## Crystals that contain gallium, calculated formation energy and density

The formation energy and density of 10 crystals that contain gallium were calculated with PBE in VASP and are listed below. The column of mean atomic mass is derived from the formula alone.

| crystal | formation energy (eV/atom) | density (g/cm³) | mean atomic mass (u) |
|---|---|---|---|
| GaAlSb2 (P3m1) | -0.15 | 4.690 | 85 |
| AlGa3InAs5 (R3m) | -0.34 | 4.847 | 73 |
| AlGa4Sb4As (Cm) | -0.19 | 5.009 | 87 |
| GaAgO2 (Cmmm) | -1.10 | 5.706 | 52 |
| Ga2TlAs3 (I-4m2) | -0.17 | 5.979 | 95 |
| YGa3N4 (Cmmm) | -0.34 | 6.605 | 44 |
| Ga4Ni3 (C2/m) | -0.29 | 7.295 | 65 |
| GaTl6Sb (P-6m2) | 0.05 | 9.652 | 177 |
| Ta12GaGe3 (Fm-3) | -0.13 | 14.672 | 154 |
| Ga2PdPt5 (I4/mmm) | -0.43 | 16.609 | 153 |

The formation energy tends to be higher where the mean atomic mass is higher. Ga2PdPt5 and GaAlSb2 go against this. Ga2PdPt5 has the higher mean atomic mass (153 u against 85 u), yet its formation energy is lower: -0.43 eV/atom against -0.15 eV/atom. GaTl6Sb has the highest formation energy in the table, 0.05 eV/atom, and GaAgO2 the lowest, -1.10 eV/atom.

With PBE, volumes tend to come out slightly large, which makes the densities slightly too low.